A table of maximum zone-centre phonon frequency without LO shift, density and minimum optical phonon frequency for crystals that contain tin

The table lists the maximum zone-centre phonon frequency without LO shift, density and minimum optical phonon frequency of 8 crystals that contain tin, all calculated with PBEsol in Quantum ESPRESSO.

```
crystal                max. phonon at Γ, no LO shift (cm⁻¹)  density (g/cm³)  min. optical phonon at Γ (cm⁻¹)
NbCoSn (half-Heusler)                                259.06            8.788                           212.65
SnSiO4 (Pnc2)                                        804.11            5.957                           160.90
SnSiO4 (P2_1/c)                                      819.47            5.931                           136.77
SnPbC2 (P-4m2)                                       588.16            8.469                           106.98
SiGeSn2 (P-4m2)                                      327.75            5.048                            55.52
SnS (Pnma)                                           274.74            5.349                            36.57
Rb2Sn2O3 (R-3m)                                      676.13            4.740                            32.99
Ca2TiSnO6 (Fm-3m)                                    873.33            4.679                          -226.32
```

Crystals with a higher density tend to have a higher minimum optical phonon frequency as well. Not every pair fits, however. Compared with SnSiO4 (Pnc2), SnPbC2 has the higher density, 8.469 g/cm³ against 5.957 g/cm³, and still its minimum optical phonon frequency of 106.98 cm⁻¹ is lower than the 160.90 cm⁻¹ of SnSiO4 (Pnc2). In the table of phonon frequencies, a negative entry stands for an imaginary frequency, and such a frequency tells us that the structure is not stable in this form.